**Calculated c-axis Drude plasma energy and phonon-limited resistivity at 300 K for crystals of two elements**

Let us work through a set of 17 crystals of two elements. Their c-axis Drude plasma energy and phonon-limited resistivity at 300 K were calculated with the unnamed code at the r2SCAN level and are listed below.

```json
[
  {"crystal": "Zr2C (CdI2 type)", "c-axis Drude plasma energy (eV)": 2.24, "resistivity from phonons at 300 K (μΩ cm)": 25.05},
  {"crystal": "Zr3C2 (R-3m)", "c-axis Drude plasma energy (eV)": 2.39, "resistivity from phonons at 300 K (μΩ cm)": 22.09},
  {"crystal": "OsO2 (rutile)", "c-axis Drude plasma energy (eV)": 3.16, "resistivity from phonons at 300 K (μΩ cm)": 19.01},
  {"crystal": "CoRu2 (P-62m)", "c-axis Drude plasma energy (eV)": 5.44, "resistivity from phonons at 300 K (μΩ cm)": 28.10},
  {"crystal": "Ta3W2 (I4/mmm)", "c-axis Drude plasma energy (eV)": 6.16, "resistivity from phonons at 300 K (μΩ cm)": 10.30},
  {"crystal": "Au3Pt (P-6m2)", "c-axis Drude plasma energy (eV)": 6.59, "resistivity from phonons at 300 K (μΩ cm)": 4.55},
  {"crystal": "SrZn5 (P6/mmm)", "c-axis Drude plasma energy (eV)": 6.69, "resistivity from phonons at 300 K (μΩ cm)": 15.12},
  {"crystal": "TaMo2 (P4/mmm)", "c-axis Drude plasma energy (eV)": 6.82, "resistivity from phonons at 300 K (μΩ cm)": 4.73},
  {"crystal": "Pt3Rh (P4/mmm)", "c-axis Drude plasma energy (eV)": 6.97, "resistivity from phonons at 300 K (μΩ cm)": 12.41},
  {"crystal": "PdPt (P4/mmm)", "c-axis Drude plasma energy (eV)": 7.44, "resistivity from phonons at 300 K (μΩ cm)": 9.60},
  {"crystal": "PdPt2 (I4/mmm)", "c-axis Drude plasma energy (eV)": 7.57, "resistivity from phonons at 300 K (μΩ cm)": 10.94},
  {"crystal": "MoN (WC type)", "c-axis Drude plasma energy (eV)": 8.55, "resistivity from phonons at 300 K (μΩ cm)": 22.90},
  {"crystal": "Cu2Ag (I4/mmm)", "c-axis Drude plasma energy (eV)": 8.64, "resistivity from phonons at 300 K (μΩ cm)": 2.51},
  {"crystal": "InAg3 (I4/mmm)", "c-axis Drude plasma energy (eV)": 8.80, "resistivity from phonons at 300 K (μΩ cm)": 5.28},
  {"crystal": "CuAg2 (I4/mmm)", "c-axis Drude plasma energy (eV)": 8.89, "resistivity from phonons at 300 K (μΩ cm)": 2.50},
  {"crystal": "ZnPd (P4/mmm)", "c-axis Drude plasma energy (eV)": 9.11, "resistivity from phonons at 300 K (μΩ cm)": 3.93},
  {"crystal": "IrRu (R-3m)", "c-axis Drude plasma energy (eV)": 9.70, "resistivity from phonons at 300 K (μΩ cm)": 6.64}
]
```

As a rule, a higher phonon-limited resistivity at 300 K tends to come with a lower c-axis Drude plasma energy in this table, though not in every case. Compare MoN and Ta3W2. MoN has the higher phonon-limited resistivity at 300 K, 22.90 μΩ cm against 10.30 μΩ cm. But its c-axis Drude plasma energy, 8.55 eV, is higher than the 6.16 eV of Ta3W2. The same kind of exception turns up again for PdPt2 and Au3Pt. Here PdPt2 has the higher phonon-limited resistivity at 300 K, 10.94 μΩ cm against 4.55 μΩ cm for Au3Pt, yet its c-axis Drude plasma energy of 7.57 eV is higher than the 6.59 eV found for Au3Pt.